For 8 crystals of space group C222 the table gives effective electron mass and density, each value calculated at the r2SCAN level with the unnamed plane-wave code.

```json
[
  {"crystal": "Si2CO6", "electron mass (mₑ)": 0.539, "density (g/cm³)": 2.635},
  {"crystal": "ZrSi4GeO12", "electron mass (mₑ)": 0.605, "density (g/cm³)": 2.754},
  {"crystal": "Si2GeO6", "electron mass (mₑ)": 0.532, "density (g/cm³)": 2.864},
  {"crystal": "Ge2CO6", "electron mass (mₑ)": 0.478, "density (g/cm³)": 3.594},
  {"crystal": "HfSi2O6", "electron mass (mₑ)": 0.563, "density (g/cm³)": 3.624},
  {"crystal": "Sn2CO6", "electron mass (mₑ)": 0.425, "density (g/cm³)": 3.893},
  {"crystal": "Al2Ga4P3N3", "electron mass (mₑ)": 0.187, "density (g/cm³)": 4.287},
  {"crystal": "HfSn3O8", "electron mass (mₑ)": 0.335, "density (g/cm³)": 6.670}
]
```

On the whole, the higher the density, the smaller the effective electron mass, as a rule rather than without fail. The tendency does not hold for every pair. HfSi2O6 has the higher density (3.624 g/cm³ against 2.864 g/cm³ for Si2GeO6), yet its effective electron mass of 0.563 mₑ is larger than that of Si2GeO6, at 0.532 mₑ. If you run down the column, ZrSi4GeO12 has the largest effective electron mass at 0.605 mₑ, and Al2Ga4P3N3 has the smallest at 0.187 mₑ. The series Si2CO6 0.539 mₑ, Ge2CO6 0.478 mₑ, Sn2CO6 0.425 mₑ swaps a single element for the next one down its group, and the effective electron mass goes down each time.